## A table of lattice parameter a and elastic constant C44 for crystals of the Cu3Au type

Each of the 20 crystals of the Cu3Au type in this table has its lattice parameter a and elastic constant C44 from a PET-OMat-S calculation run in UPET.

```
crystal,a (Å),C44 (GPa)
NiCu3,3.5812,92.56
Mg3Al,4.3809,23.26
CoCu3,3.5967,87.20
InFe3,3.8121,97.59
PdRu3,3.8327,188.61
Fe3Ag,3.7705,68.62
ThBi3,4.9770,23.79
Al3Rh,3.8720,49.77
Zr3Hf,4.5155,43.56
NiMo3,3.8670,121.98
Mg3In,4.4863,18.63
CaSn3,4.7735,20.70
LaPd3,4.2300,48.16
TiAl3,3.9791,73.03
YPb3,4.8990,12.48
Pd3Pt,3.9429,68.85
Be3Ni,3.2303,169.33
TiCo3,3.5736,131.96
Mn3Ni,3.5610,142.93
LaBi3,5.0214,24.06
```

Sorting the table by elastic constant C44 reveals a broad trend: crystals with a higher elastic constant C44 mostly have a smaller lattice parameter a. PdRu3 and NiCu3 do not fit the pattern. The elastic constant C44 of PdRu3, 188.61 GPa, is higher than that of NiCu3, 92.56 GPa, but its lattice parameter a is larger: 3.8327 Å versus 3.5812 Å.